Distance to the site's neighbours, substitution energy and change in volume per atom of chlorine-doped crystals

The table lists the distance to the site's neighbours, substitution energy and change in volume per atom of 7 chlorine-doped crystals, calculated with PBEsol in the unnamed code.

| crystal | crystal structure | defect | mean distance to neighbours (Å) | substitution energy (eV) | change in volume (%) |
|---|---|---|---|---|---|
| LiInSe2 | I4_1/amd | Cl-doped, cell of 32 atoms | 2.832 | -1.2 | -0.6 |
| V5S4 | I4/m | Cl-doped, cell of 27 atoms | 2.420 | 1.7 | 0.1 |
| CoPtO2 | R-3m | Cl-doped, cell of 28 atoms | 2.082 | 3.5 | 3.8 |
| SrCaRu2O6 | Amm2 | Cl-doped, cell of 30 atoms | 2.234 | 2.7 | 4.3 |
| Na2BiSbO4 | C2 | Cl-doped, cell of 32 atoms | 2.680 | 1.7 | 5.4 |
| Zr3O | P6_322 | Cl-doped, cell of 24 atoms | 2.444 | 4.2 | 3.2 |
| LaBr3 | P6_3/m | Cl-doped, cell of 24 atoms | 3.383 | -0.4 | -0.8 |

At 3.383 Å, the distance to the site's neighbours of Cl-doped LaBr3 is the largest in the table. That of Cl-doped CoPtO2, at 2.082 Å, is the smallest. In most cases, a crystal with a larger distance to the site's neighbours has a lower substitution energy. One exception is Cl-doped Zr3O. It has a larger distance to the site's neighbours than Cl-doped SrCaRu2O6, 2.444 Å against 2.234 Å, but a higher substitution energy, 4.2 eV against 2.7 eV.

Each defect is neutral, and its energy is for atoms exchanged with the pure elements.